**Calculated density and mean nearest-neighbour distance of crystals of space group I-4m2**

The following table contains the calculated density and mean nearest-neighbour distance for 13 crystals of space group I-4m2. All values were obtained with r2SCAN in the unnamed plane-wave code.

| crystal | density (g/cm³) | mean nearest-neighbour distance (Å) |
|---|---|---|
| LaTaO4 | 6.558 | 2.037 |
| GaIn4Sb3As2 | 5.566 | 2.704 |
| Hf2NbMoN4 | 11.323 | 2.205 |
| InGeSbTe4 | 6.239 | 2.988 |
| ZrHf2TaN4 | 12.437 | 2.239 |
| La2Ga5In5Ni | 6.984 | 2.743 |
| Al3Ga2P5 | 3.047 | 2.368 |
| Ta2Bi3N3O4 | 11.023 | 2.156 |
| Ga3Sb2N | 5.887 | 2.367 |
| ZrHfGe2O8 | 6.426 | 1.806 |
| Ga3As2N | 5.621 | 2.245 |
| SrZnAu5 | 13.744 | 2.811 |
| ZrNiRuSi2 | 7.056 | 2.440 |

A comparison of the density with the mean nearest-neighbour distance revealed no systematic connection for these crystals.